The table below lists the minimum direct gap, ionisation energy and electron affinity of 6 films with (010) faces. I calculated all values with r2SCAN in VASP 6.6.1. Before these calculations, I relaxed the crystal structures with a different method, PBE.

| crystal | crystal structure | film | minimum direct gap (eV) | ionisation energy (eV) | electron affinity (eV) |
|---|---|---|---|---|---|
| LaBO3(010) | P2_1/m | 10.3 Å | 4.333 | 6.676 | 2.342 |
| Ta2O5(010) | Pmmn | 19.7 Å | 2.309 | 5.885 | 4.445 |
| GeSe2(010) | Fdd2 | 10.1 Å | 1.370 | 6.114 | 4.761 |
| Ge3TeSeS(010) | Cm | 4.0 Å | 1.323 | 5.240 | 4.133 |
| GaInN2(010) | Cm | 6.8 Å | 1.140 | 5.680 | 4.577 |
| GaIn2Sb2As(010) | Imm2 | 13.5 Å | 0.177 | 4.638 | 4.461 |

The minimum direct gap ranges from 0.177 eV for GaIn2Sb2As(010) up to 4.333 eV for LaBO3(010). A higher ionisation energy tends to come with a larger minimum direct gap here, although the pattern is not strict. Among the exceptions I count GeSe2(010) and Ta2O5(010). Here the crystal with the higher ionisation energy, GeSe2(010) (6.114 eV against 5.885 eV), has the smaller minimum direct gap (1.370 eV against 2.309 eV).